Here are 11 boron interstitials with their maximum shift of a host atom and defect formation energy. Every value comes from a MACE-MPA-0 calculation in MACE 0.3.16.

| crystal | crystal structure | defect | max. shift of a host atom (Å) | defect formation energy (eV) |
|---|---|---|---|---|
| FeB | Pnma | B interstitial, cell of 33 atoms | 0.31 | 3.34 |
| ZrHf3CN3 | Pmm2 | B interstitial, cell of 33 atoms | 1.45 | 3.75 |
| Be | hcp | B interstitial, cell of 73 atoms | 0.44 | 2.73 |
| Rh | fcc | B interstitial, cell of 28 atoms | 0.11 | -0.21 |
| WMoSi4 | Pmmn | B interstitial, cell of 25 atoms | 0.24 | 2.30 |
| TaNb3C4 | P-6m2 | B interstitial, cell of 33 atoms | 0.48 | 1.85 |
| Ni3Pt | Cu3Au type | B interstitial, cell of 33 atoms | 0.10 | -0.14 |
| Ta2VB6 | R-3m | B interstitial, cell of 37 atoms | 0.74 | 4.92 |
| CoSi | P2_13 | B interstitial, cell of 33 atoms | 0.27 | 2.82 |
| HfB2 | P6/mmm | B interstitial, cell of 25 atoms | 0.69 | 6.93 |
| Ti3CN2 | P-3m1 | B interstitial, cell of 25 atoms | 0.44 | 2.71 |

Sort by maximum shift of a host atom and the defect formation energy mostly climbs along, though a few crystals step out of line. The trend fails for the B interstitial in TaNb3C4 and the B interstitial in CoSi. The B interstitial in TaNb3C4 leads in maximum shift of a host atom, 0.48 Å to 0.27 Å, and yet its defect formation energy of 1.85 eV is lower than the 2.82 eV of the B interstitial in CoSi. The same thing happens with the B interstitial in ZrHf3CN3 and the B interstitial in HfB2. The B interstitial in ZrHf3CN3 has the larger maximum shift of a host atom of the two, 1.45 Å compared with 0.69 Å, and still its defect formation energy of 3.75 eV is lower than that of the B interstitial in HfB2, which is 6.93 eV.

Each defect is neutral, and the energies count atoms as exchanged with the pure elements.